Listed in the table are the volume per atom and shear modulus of 14 crystals of space group Pmmm that contain silver, computed with MACE-MPA-0 using the MACE 0.3.16 code.

```
crystal     volume per atom (Å³)  shear modulus (GPa)
Rb3K3Ag2O2                 32.87                 10.3
Ta2AgAu                    17.39                 56.1
Al7Ag                      16.58                 23.8
Ga2Fe3Ag3                  15.05                 38.6
NbCoAgRh                   14.79                 80.1
Ga2Co3Ag3                  14.72                 36.9
NbCoCuAg                   14.68                 38.2
AlCuAgPt                   14.63                 49.2
CoAgPtRu                   14.53                 81.3
Ga2Ni3Ag3                  14.31                 38.3
CoAgRu2                    14.18                 67.5
Al6Cu5Ag                   13.97                 24.3
Fe2Co3Ag3                  13.88                 54.2
CoCu2Ag                    13.30                 31.4
```

At one end of the range is Rb3K3Ag2O2, whose volume per atom is largest in the table at 32.87 Å³, and at the other end is CoCu2Ag, whose volume per atom is smallest, at 13.30 Å³. If you compare the volume per atom with the shear modulus crystal by crystal, no clear trend appears.